Using SevenNet with SevenNet-l3i5, I obtained maximum shift of a host atom, outward shift of the neighbours and defect formation energy for 8 point defects in crystals that contain germanium. These are listed in the table.

```
crystal    crystal structure                                               defect  max. shift of a host atom (Å)  mean outward shift of neighbours (Å)  defect formation energy (eV)
Si3Ge5Sn2                 Cm    Ge-on-Si antisite (site 2 of 3), cell of 30 atoms                           0.06                                   0.1                          -0.1
Si3GeO8                 C2/m    Ge-on-Si antisite (site 2 of 2), cell of 36 atoms                           0.09                                   0.1                           3.1
GeSn4Te5                R-3m    Sn-on-Te antisite (site 3 of 3), cell of 30 atoms                           0.18                                  -0.1                           0.8
MgGeN2                Pna2_1            N vacancy (site 2 of 2), cell of 31 atoms                           0.23                                  -0.1                           2.9
Mg2SiGeN4                 Pc            N vacancy (site 4 of 4), cell of 31 atoms                           0.28                                  -0.1                           4.0
TiGeO4                  Cmmm  O vacancy (next to 2 Ge and 1 Ti), cell of 23 atoms                           0.38                                   0.1                           4.0
SiGe                    P2_1           Si vacancy (site 7 of 8), cell of 31 atoms                           0.44                                  -0.3                           1.9
Ge5Sn                     Cm           Sn vacancy (site 1 of 2), cell of 35 atoms                           0.55                                  -0.5                           1.5
```

The largest maximum shift of a host atom in the table belongs to the Sn vacancy in Ge5Sn (0.55 Å), the smallest to the Ge-on-Si antisite in Si3Ge5Sn2 (0.06 Å). As a rule, the maximum shift of a host atom is smaller where the outward shift of the neighbours is larger, though not in every case. This does not hold for the O vacancy in TiGeO4 and the Sn-on-Te antisite in GeSn4Te5. Although the O vacancy in TiGeO4 has the larger outward shift of the neighbours (0.1 Å against -0.1 Å), its maximum shift of a host atom of 0.38 Å is larger than that of the Sn-on-Te antisite in GeSn4Te5, 0.18 Å. Here every defect is neutral, and the energies count atoms as exchanged with the pure elements.